Data brief: density of states near the Fermi level and maximum atomic spin moment of crystals of space group Cmmm

Calculations with r2SCAN in VASP gave the density of states near the Fermi level and maximum atomic spin moment of 13 crystals of space group Cmmm, which are listed in the table. Structure relaxation had been done earlier with PBE. Unlike the other columns, the mean atomic mass came from the formula rather than from the calculations.

<table>
<tr><th>crystal</th><th>mean atomic mass (u)</th><th>DOS within 0.2 eV of the Fermi level (states/eV per atom)</th><th>max. spin moment of an atom (μB)</th></tr>
<tr><td>CoCu2Pt</td><td>95.28</td><td>0.639</td><td>2.11</td></tr>
<tr><td>Fe4PdPt3</td><td>114.38</td><td>0.631</td><td>3.25</td></tr>
<tr><td>MnFe6Pt</td><td>73.14</td><td>0.560</td><td>3.23</td></tr>
<tr><td>CoNiCu2</td><td>61.18</td><td>0.793</td><td>1.96</td></tr>
<tr><td>TaRuO4</td><td>57.67</td><td>0.334</td><td>0.88</td></tr>
<tr><td>Mn2Co2N</td><td>48.35</td><td>0.659</td><td>2.98</td></tr>
<tr><td>VCrO4</td><td>27.82</td><td>0.333</td><td>2.50</td></tr>
<tr><td>MnRuO4</td><td>36.67</td><td>0.620</td><td>2.78</td></tr>
<tr><td>VMnO4</td><td>28.31</td><td>0.275</td><td>3.09</td></tr>
<tr><td>AlFe2B2</td><td>32.06</td><td>0.148</td><td>1.61</td></tr>
<tr><td>Mn2Ni2N</td><td>48.25</td><td>0.485</td><td>3.42</td></tr>
<tr><td>CdFe4PbB4</td><td>58.62</td><td>0.613</td><td>1.83</td></tr>
<tr><td>FeCo2Ni</td><td>58.10</td><td>0.784</td><td>2.87</td></tr>
</table>

No clear relation between the density of states near the Fermi level and the maximum atomic spin moment appeared in this table. The maximum atomic spin moment was largest for Mn2Ni2N, with 3.42 μB, and smallest for TaRuO4, with 0.88 μB. With an almost equal density of states near the Fermi level, at 0.334 states/eV per atom and 0.333 states/eV per atom, TaRuO4 and VCrO4 still differed in the maximum atomic spin moment, at 0.88 μB and 2.50 μB. Averaged over the 5 crystals that contain manganese, the maximum atomic spin moment was 3.10 μB, against 2.13 μB for the rest.